This data set holds 9 crystals of space group R3m with their minimum optical phonon frequency, bulk modulus and elastic constant C11, all calculated with PET-MAD-S 1.6 using UPET 0.3.1.

\begin{tabular}{lrrr}
\hline
crystal & min. optical phonon at Γ (cm⁻¹) & bulk modulus (GPa) & C11 (GPa) \\
\hline
GaAlP2 & 94 & 79.61 & 153.57 \\
BSbAsP & 63 & 59.63 & 183.57 \\
CdZnS2 & 53 & 64.83 & 96.38 \\
Al3Ga2As3N2 & 53 & 94.81 & 148.22 \\
GaIn4As3P2 & 34 & 60.73 & 104.57 \\
Zn5Te4S & 33 & 50.75 & 88.52 \\
In5As4P & 31 & 57.28 & 96.38 \\
Ga4CdSb4Se & 31 & 47.77 & 86.19 \\
Hg5SeS4 & 16 & 52.05 & 70.07 \\
\hline
\end{tabular}

Where the minimum optical phonon frequency was higher, the elastic constant C11 was mostly higher too. Not every pair followed it. CdZnS2 had a higher minimum optical phonon frequency than GaIn4As3P2 (53 cm⁻¹ against 34 cm⁻¹), but an elastic constant C11 of 96.38 GPa, which was lower than the 104.57 GPa of GaIn4As3P2.

The 3 crystals that contain sulfur averaged 84.99 GPa in elastic constant C11, while all other crystals averaged 128.75 GPa. BSbAsP came out with the highest elastic constant C11 (183.57 GPa), while Hg5SeS4 had the lowest (70.07 GPa).